### Calculated distance to the site's neighbours and change in volume per atom of point defects in crystals that contain titanium

Calculated distance to the site's neighbours and change in volume per atom are given below for 18 point defects in crystals that contain titanium. All values were obtained with r2SCAN using VASP.

\begin{tabular}{lrrrr}
\hline
crystal & crystal structure & defect & mean distance to neighbours (Å) & change in volume (\%) \\
\hline
Ti2Ta2NbC5 & R3m & 20\% N & 2.25 & -0.8 \\
Ti3Al8Mo & Imm2 & 12.5\% Ga & 2.81 & -0.5 \\
TiTa3Al2C2 & P3m1 & N-doped, cell of 32 atoms & 2.18 & -0.4 \\
TiNb7N8 & Pmm2 & 7.14\% Ta & 2.20 & 0.0 \\
Hf3TiAl2C2 & P3m1 & Nb-doped, cell of 32 atoms & 2.18 & 0.1 \\
TiSiGe & Imm2 & 11.1\% Al & 2.77 & 0.2 \\
TiAl2NiCu4 & Pmmm & 12.5\% Ge, +1\% biaxial strain in the (010) plane & 2.66 & 0.3 \\
TiMo3CN3 & P3m1 & 16.7\% F & 2.31 & 0.5 \\
HfTiCN & R3m & 25\% Zr & 2.26 & 0.5 \\
TiGe2 & Fddd & 8.33\% Hf & 2.83 & 0.8 \\
TiAl3 & I4/mmm & Hf-doped, cell of 36 atoms & 2.85 & 1.0 \\
TiTaAl6 & Cmmm & In-doped, cell of 32 atoms & 2.87 & 1.5 \\
Ti3Ga & P6\_3/mmc & Pb-doped, cell of 24 atoms & 2.91 & 2.4 \\
ZrTi3O8 & Pm & Ta-doped, cell of 24 atoms & 1.93 & 3.2 \\
TiH2 & fluorite & F-doped, cell of 24 atoms & 2.03 & 4.3 \\
TiPtGe & half-Heusler & La-doped, cell of 24 atoms & 2.78 & 4.8 \\
Ti5NbC3N3 & Cm & 16.7\% Se & 2.45 & 6.5 \\
Ti2CN & R-3m & 25\% Se & 2.38 & 9.9 \\
\hline
\end{tabular}

The change in volume per atom and the distance to the site's neighbours do not appear to be related in any consistent way here. The largest distance to the site's neighbours here belongs to Pb-doped Ti3Ga (2.91 Å), and the smallest to Ta-doped ZrTi3O8 (1.93 Å).